# A table of crystals of space group P4/mmm with their elastic constant C13, elastic constant C44 and Young's modulus

In this exercise we examine 13 crystals of space group P4/mmm. The table reports their elastic constant C13, elastic constant C44 and Young's modulus, each calculated with PET-OMAD-S as implemented in UPET.

\begin{tabular}{lrrr}
\hline
crystal & C13 (GPa) & C44 (GPa) & Young's modulus (GPa) \\
\hline
K3I2Br & 4.56 & 2.9 & 16.92 \\
K2PdBr4 & 6.16 & 6.0 & 17.30 \\
KN3 & 11.74 & 0.5 & 15.80 \\
AgSe3 & 19.70 & 1.2 & 29.43 \\
Mg2CdBiCl3 & 22.52 & 18.6 & 58.82 \\
Sc5GaAs6 & 29.73 & 23.8 & 108.82 \\
MgCdTeSe & 32.46 & 23.1 & 74.92 \\
Re3MoO12 & 47.30 & 69.9 & 327.10 \\
ZrHfC2 & 85.54 & 115.0 & 362.59 \\
YScIn2N4 & 100.86 & 105.0 & 268.59 \\
Zr3Pd5 & 110.12 & 47.1 & 110.90 \\
ScAlN2 & 110.75 & 184.3 & 407.20 \\
CuRu & 173.53 & 92.9 & 122.72 \\
\hline
\end{tabular}

Among these crystals, ScAlN2 has the highest elastic constant C44 and KN3 the lowest. A general tendency may be observed here: the higher the elastic constant C44, the higher, as a rule, the Young's modulus. Consider, as a counterexample, K3I2Br and AgSe3. The elastic constant C44 is 2.9 GPa for K3I2Br and 1.2 GPa for AgSe3, whereas the Young's modulus is 16.92 GPa and 29.43 GPa, so the Young's modulus of K3I2Br is lower despite its higher elastic constant C44.